### Calculated minimum direct gap and ionisation energy of films that contain antimony

The following table holds calculated values. It gives the minimum direct gap and ionisation energy for 9 films that contain antimony. The calculations used PBEsol in VASP.

| crystal | crystal structure | film | minimum direct gap (eV) | ionisation energy (eV) |
|---|---|---|---|---|
| Al2In3SbAs4(010) | Cm | 4.3 Å | 1.6 | 5.24 |
| In20Sb2As3P15(11-20) | – | 10 Å, Sb at the surface | 1.0 | 5.02 |
| In3SbP2(11-20) | P3m1 | 6.5 Å | 0.5 | 5.01 |
| AlGa2SbAs2(11-20) | P3m1 | 8.3 Å | 1.1 | 4.91 |
| AlIn4Sb3As2(010) | Cm | 6.7 Å | 0.5 | 4.81 |
| Ga3InSb2AsP(010) | Cm | 10.5 Å | 0.8 | 4.79 |
| GaIn4Sb3As2(11-20) | R3m | 8.9 Å | 0.8 | 4.70 |
| KSbS2(001) | C2/c | 8.8 Å | 1.2 | 4.58 |
| Na2Mg2SbAs(110) | Pmma | 4.5 Å | 1.0 | 3.71 |

No clear link between the minimum direct gap and the ionisation energy appears in this table.